Below are the distance to the site's neighbours and change in volume per atom of 17 point defects in crystals that contain sulfur, as calculated using SevenNet-l3i5 in SevenNet.

| crystal | crystal structure | defect | mean distance to neighbours (Å) | change in volume (%) |
|---|---|---|---|---|
| Mg2Zn2Se3S | P3m1 | N-doped, cell of 32 atoms | 2.038 | -2.3 |
| LiLaSO | P4/nmm | 12.5% Hf | 2.060 | -2.3 |
| Mg6SeSO4 | P-3m1 | P-doped, cell of 48 atoms | 2.476 | 0.0 |
| MgCd3S4 | Amm2 | 16.7% In | 2.532 | 0.6 |
| ZnS | P6_3mc | 16.7% Cl | 2.551 | 3.8 |
| Al2CdS4 | spinel | 25% Mg | 2.561 | 2.6 |
| Zn6Te2SeS3 | P3m1 | Sb-doped, cell of 36 atoms | 2.604 | 2.1 |
| LuSF | R-3m | 12.5% Zr | 2.618 | -1.0 |
| TaInS2 | P-6m2 | Br-doped, cell of 36 atoms | 2.622 | 0.9 |
| Cs2BaHfS4 | P-3m1 | Sc-doped, cell of 32 atoms | 2.675 | -3.2 |
| MgIn2S4 | I4_1/amd | Se-doped, cell of 28 atoms | 2.705 | 0.9 |
| Zn3CdTeS3 | P3m1 | Cl-doped, cell of 32 atoms | 2.766 | -0.5 |
| CdZnS2 | P3m1 | Bi-doped, cell of 36 atoms | 2.785 | 2.5 |
| Cd6SeS5 | P3m1 | Bi-doped, cell of 36 atoms | 2.815 | 1.3 |
| PbS | rock salt | In-doped, cell of 32 atoms | 2.849 | -1.1 |
| Mg6Se5S | C2/m | Sb-doped, cell of 48 atoms | 2.879 | 1.8 |
| BaS | rock salt | 6.25% N | 3.011 | -1.8 |

The largest change in volume per atom belongs to ZnS with 16.7% Cl (3.8 %) and the smallest to Sc-doped Cs2BaHfS4 (-3.2 %). In this table there is no clear relationship between change in volume per atom and distance to the site's neighbours.